## Crystals of space group Cmmm and their minimum direct gaps

We look at the minimum direct gaps of 10 crystals of space group Cmmm. The numbers are calculated, not measured. The method is HSEsol, and the program is VASP 6.6.1. The crystal structures were relaxed beforehand with PBE. Mean atomic mass needs no calculation of the crystal. The formula fixes it.

```
crystal	minimum direct gap (eV)	mean atomic mass (u)
ZrSnO4	3.65	45.66
Sc2AlInN4	2.01	35.97
HfSnO4	3.74	60.20
GeSnO4	2.42	42.56
Sc3InN4	1.81	38.21
NaLaTi2O6	3.40	35.36
Y2ScTaO7	4.76	46.88
TiSnO4	3.20	38.43
Cs4HBr2F	4.32	88.93
La2ScTaO7	4.17	55.97
```

A larger minimum direct gap usually means a higher mean atomic mass in this table. The link is a tendency, not an exact one. NaLaTi2O6 and GeSnO4 do not fit the tendency. NaLaTi2O6 has a larger minimum direct gap (3.40 eV, against 2.42 eV for GeSnO4). Its mean atomic mass is lower all the same (35.36 u, against 42.56 u). The largest minimum direct gap in the table is that of Y2ScTaO7. The smallest is that of Sc3InN4. Split the table into two groups. The 7 crystals that contain oxygen average 3.62 eV in minimum direct gap. The rest average 2.71 eV.